Computed formation energy, mean nearest-neighbour distance and minimum optical phonon frequency for crystals that contain palladium

The table below lists the formation energy, mean nearest-neighbour distance and minimum optical phonon frequency of 15 crystals that contain palladium, all calculated with MACE-MPA-0 in MACE.

```
crystal	structure	formation energy (eV/atom)	mean nearest-neighbour distance (Å)	min. optical phonon at Γ (cm⁻¹)
NiCuPdSn	Pmmm	-0.234	2.68	99
LiIn2Pd	Heusler	-0.461	2.87	102
Pd3Ru	Cu3Au type	0.205	2.76	118
MnFePd9Pt	P3m1	-0.131	2.75	69
Fe5Pd3Pt2	R-3m	-0.010	2.62	17
NiPd2RuGe4	Pm	-0.346	2.47	78
LiPd4Bi2P	P4/mmm	-0.259	2.59	-95
Ag4Pd	Ccce	0.209	2.73	-55
Ni2PdPt3Si3	Amm2	-0.561	2.40	26
In4CuPd	I422	-0.210	2.82	64
Co2PdSi6	Immm	-0.390	2.34	89
SrZrPd4Si4	P4mm	-0.717	2.55	45
PdPtS2	P-3m1	-0.076	2.53	-55
Lu4MgZnPd2	R-3m	-0.553	2.99	46
FeNi9PdPt	P4mm	-0.036	2.53	89
```

Knowing the minimum optical phonon frequency of a crystal here tells you little about its mean nearest-neighbour distance. No crystal here goes above the minimum optical phonon frequency of Pd3Ru, which is 118 cm⁻¹, or below that of LiPd4Bi2P, which is -95 cm⁻¹.

A quick reminder about the phonon frequencies listed here: a negative entry marks an imaginary frequency, and that tells us the structure is not stable in this form.